### Point defects in crystals that contain oxygen: density of states near the Fermi level, distance to the site's neighbours, change in volume per atom and substitution energy

The table lists density of states near the Fermi level, distance to the site's neighbours, change in volume per atom and substitution energy for 8 point defects in crystals that contain oxygen. All values were obtained from PBEsol calculations in the unnamed code.

| crystal | crystal structure | defect | DOS within 0.4 eV of the Fermi level (states/eV per atom) | mean distance to neighbours (Å) | change in volume (%) | substitution energy (eV) |
|---|---|---|---|---|---|---|
| IrO2 | P4_2/mnm | Lu-doped, cell of 24 atoms | 0.5 | 2.1111 | 3.64 | -5.65 |
| PbO2 | Pnma | Al-doped, cell of 24 atoms | 0.6 | 2.1014 | -2.39 | -2.71 |
| RuO2 | P4_2/mnm | S-doped, cell of 24 atoms | 0.6 | 2.1327 | 3.76 | 2.40 |
| SrCaRu2O6 | Amm2 | Cl-doped, cell of 30 atoms | 0.7 | 2.2344 | 4.33 | 2.72 |
| CoPtO2 | R-3m | Cl-doped, cell of 28 atoms | 0.4 | 2.0820 | 3.77 | 3.52 |
| Ba2CuO3 | Immm | N-doped, cell of 30 atoms | 0.2 | 1.9701 | 0.35 | 4.15 |
| Zr3O | P6_322 | Cl-doped, cell of 24 atoms | 0.7 | 2.4436 | 3.18 | 4.17 |
| CaCuO2 | P4/mmm | N-doped, cell of 32 atoms | 0.3 | 1.8533 | 0.36 | 4.36 |

The data show a tendency for density of states near the Fermi level to be higher where distance to the site's neighbours is larger. For Lu-doped IrO2 and Al-doped PbO2, the trend is reversed: 2.1111 Å against 2.1014 Å in distance to the site's neighbours, but 0.5 states/eV per atom against 0.6 states/eV per atom in density of states near the Fermi level, so the density of states near the Fermi level of Lu-doped IrO2 is lower. The defects considered are neutral. Their energies are given for atoms exchanged with the pure elements.